Density and volume per atom of crystals that contain germanium: calculated values

Below are the density and volume per atom of 7 crystals that contain germanium, all calculated with PBE using CP2K.

```
crystal            density (g/cm³)  volume per atom (Å³)
HfTiSiGe (Pmmm)              7.950                17.078
PdIr3Si2Ge2 (Pm)            11.890                15.441
CoPdSiGe (Pmn2_1)            7.749                14.255
NiPtRu2Si3Ge (Pm)            8.980                14.165
Ba3Ge2B6O16 (P-1)            4.315                12.516
Zr2HfGeO8 (P2/m)             6.356                12.225
Na2ZnGeO4 (Pmm2)             4.625                11.130
```

Of the crystals in the table, HfTiSiGe has the largest volume per atom, at 17.078 Å³, and Na2ZnGeO4 has the smallest volume per atom, at 11.130 Å³. Where the density is higher, the volume per atom is mostly larger too. PdIr3Si2Ge2 does not follow this: its density is higher than that of HfTiSiGe (11.890 g/cm³ against 7.950 g/cm³), yet its volume per atom is smaller (15.441 Å³ against 17.078 Å³). Density is the mean atomic mass divided by the volume per atom. With the mass in u and the volume in Å³, multiplying by 1.6605 gives g/cm³. Averaged over the 3 crystals that contain oxygen, the volume per atom is 11.957 Å³. For the rest it is 15.235 Å³.